### Table of band gap, volume per atom, transverse speed of sound and shear modulus for crystals that contain magnesium

Calculated band gap, volume per atom, transverse speed of sound and shear modulus for 18 crystals that contain magnesium. Method r2SCAN, program VASP 6.6.1.

\begin{tabular}{lrrrrr}
\hline
crystal & structure & band gap (eV) & volume per atom (Å³) & transverse speed of sound (km/s) & shear modulus (GPa) \\
\hline
Mg4HfSiO8 & F-43m & 5.18 & 10.4 & 4.0 & 78 \\
Mg2SnO4 & spinel & 2.70 & 11.2 & 3.9 & 74 \\
Mg2TaSb3O12 & Cmm2 & 2.62 & 11.3 & 4.1 & 106 \\
CaMg3H8 & Immm & 3.29 & 11.3 & 4.2 & 26 \\
MgW2 & cubic Laves & 0.00 & 18.0 & 2.4 & 68 \\
Mg2Ge & Pnma & 0.00 & 19.8 & 2.9 & 29 \\
Mg2Ge & P4/nmm & 0.00 & 20.2 & 3.2 & 34 \\
Mg4SiGe & P4/mmm & 0.32 & 21.2 & 4.4 & 51 \\
Mg3Sn & Cu3Au type & 0.00 & 22.0 & 2.8 & 29 \\
Mg3Sb & Cu3Au type & 0.00 & 22.3 & 2.4 & 21 \\
MgGeAs2 & I-42d & 1.19 & 24.6 & 2.7 & 29 \\
Ca3MgSe4 & Pm-3m & 1.80 & 25.0 & 3.1 & 37 \\
Mg4CdSe3S2 & I-4m2 & 2.65 & 25.2 & 2.3 & 18 \\
RbMg4As2P & P4/mmm & 1.64 & 25.4 & 2.5 & 18 \\
MgPbP2 & I-42d & 0.75 & 26.4 & 2.3 & 25 \\
Mg2TeSe & R3m & 2.37 & 29.8 & 2.1 & 16 \\
Mg3Hg2Te5 & I-4m2 & 1.04 & 34.5 & 1.6 & 14 \\
MgCd2Te3 & P6\_3mc & 1.62 & 34.8 & 1.6 & 14 \\
\hline
\end{tabular}

Crystals that contain tellurium: 3, mean transverse speed of sound 1.8 km/s. All others: mean 3.1 km/s. In most rows a higher transverse speed of sound goes with a smaller volume per atom.

Counterexample: transverse speed of sound of Ca3MgSe4 is higher than that of MgW2 (3.1 km/s, 2.4 km/s), yet the volume per atom of Ca3MgSe4 is larger (25.0 Å³, 18.0 Å³). Mg4SiGe and Mg2SnO4 also go against the trend: Mg4SiGe has the higher transverse speed of sound (4.4 km/s vs. 3.9 km/s), but its volume per atom is larger (21.2 Å³ vs. 11.2 Å³).